The table below lists the mean nearest-neighbour distance and Young's modulus of 10 crystals of space group Imm2. All values were calculated with PBEsol in the unnamed plane-wave code.

```
crystal    mean nearest-neighbour distance (Å)  Young's modulus (GPa)
Ti2RuMoN2                                2.061                    326
Ta2NbWO8                                 1.993                    272
Nb2SiO                                   2.329                    215
Ga3As2P                                  2.388                    115
MgZn4O5                                  1.967                    111
AlGaBSb3                                 2.491                     91
SiSn                                     2.538                     87
BeHg2S3                                  2.246                     67
In5Sb2As3                                2.669                     62
In5Sb3As2                                2.696                     58
```

Crystals with a larger mean nearest-neighbour distance mostly have a lower Young's modulus, though this is a tendency and not a strict rule. Compare Ti2RuMoN2 with MgZn4O5. Although Ti2RuMoN2 has the larger mean nearest-neighbour distance (2.061 Å versus 1.967 Å), its Young's modulus of 326 GPa is higher than the 111 GPa of MgZn4O5.

Ga3As2P is a further exception. Its mean nearest-neighbour distance is larger than that of BeHg2S3 (2.388 Å against 2.246 Å), yet its Young's modulus is higher than that of BeHg2S3 (115 GPa against 67 GPa). Although the mean nearest-neighbour distance of Ta2NbWO8 (1.993 Å) is close to that of MgZn4O5 (1.967 Å), their Young's moduli differ clearly, at 272 GPa and 111 GPa. In5Sb3As2 has the largest mean nearest-neighbour distance in the table (2.696 Å), and MgZn4O5 the smallest (1.967 Å).